Table of maximum shift of a host atom and defect formation energy for point defects in crystals that contain yttrium

Below you'll find 12 point defects in crystals that contain yttrium with their maximum shift of a host atom and defect formation energy. These are calculated values. The method was PET-OMat-S+D3(BJ), run in UPET.

| crystal | crystal structure | defect | max. shift of a host atom (Å) | defect formation energy (eV) |
|---|---|---|---|---|
| YSc2InN4 | Pmmm | N interstitial, cell of 33 atoms | 0.658 | 2.15 |
| Cs2NaYF6 | Fm-3m | H interstitial, cell of 31 atoms | 0.597 | 2.31 |
| Y3ScIn2N6 | Pmmm | In vacancy, cell of 23 atoms | 0.252 | 3.91 |
| YSc3InN5 | Cm | N vacancy (next to 2 In and 4 Sc), cell of 29 atoms | 0.216 | 2.58 |
| YPtBi | half-Heusler | Bi interstitial, cell of 25 atoms | 0.197 | 3.56 |
| YScIn2N4 | Pmmm | In vacancy, cell of 31 atoms | 0.171 | 4.09 |
| YSc4N5 | C2/m | N vacancy (next to 4 Sc and 2 Y), cell of 29 atoms | 0.118 | 3.70 |
| LaY3N4 | Cmmm | N vacancy (next to 1 La and 5 Y), cell of 31 atoms | 0.118 | 3.30 |
| LaYAl2O6 | R32 | La vacancy, cell of 39 atoms | 0.092 | 12.99 |
| Y3Au3Sb4 | I-43d | Au-on-Sb antisite, cell of 40 atoms | 0.073 | 1.03 |
| YGa2InO6 | R3 | In-on-Y antisite, cell of 40 atoms | 0.073 | 4.77 |
| YSc5In2N8 | R3m | Sc-on-In antisite (site 2 of 2), cell of 48 atoms | 0.056 | -4.52 |

The N interstitial in YSc2InN4 has the largest maximum shift of a host atom in the table, at 0.658 Å. The Sc-on-In antisite in YSc5In2N8 has the smallest, at 0.056 Å. Sorting by maximum shift of a host atom doesn't bring the defect formation energy into any clear order.

The defects carry no charge. Their energies count atoms as exchanged with the pure elements.